### Mean nearest-neighbour distance, effective electron mass and minimum optical phonon frequency of crystals that contain silicon

Below are 13 crystals that contain silicon. The columns give their mean nearest-neighbour distance, effective electron mass and minimum optical phonon frequency. These values come from PBE calculations in VASP. The mean atomic mass is not a calculated result. It follows from the formula.

| crystal | structure | mean nearest-neighbour distance (Å) | mean atomic mass (u) | electron mass (mₑ) | min. optical phonon at Γ (cm⁻¹) |
|---|---|---|---|---|---|
| SiO2 | rutile | 1.775 | 20 | 0.420 | 222.99 |
| Mg2ZrSiO6 | R3 | 1.895 | 26 | 0.965 | 202.77 |
| Sc2Si2O7 | C2/m | 1.724 | 23 | 2.056 | 135.71 |
| GeSiC2 | P3m1 | 1.926 | 31 | 0.331 | 133.12 |
| HfSi2SnO8 | P2 | 1.841 | 40 | 0.461 | 127.07 |
| In2Si2O7 | C2/m | 1.733 | 36 | 0.350 | 102.57 |
| SiGe | Cm | 2.398 | 50 | 0.281 | 88.92 |
| SrCaSi | Pnma | 3.120 | 52 | 0.207 | 70.32 |
| SiO2 | C2/c | 1.620 | 20 | 0.552 | 60.73 |
| SiO2 | Cc | 1.621 | 20 | 0.555 | 44.36 |
| SiO2 | P6_322 | 1.620 | 20 | 0.566 | -43.28 |
| SiGeO4 | P6_3 | 1.645 | 27 | 0.552 | -68.70 |
| SiPbO3 | R32 | 1.965 | 57 | 0.349 | -91.75 |

In this table, the mean nearest-neighbour distance and the minimum optical phonon frequency show no clear relation. Negative entries in the phonon table are imaginary frequencies. Such a frequency shows that the crystal is not stable in the given structure.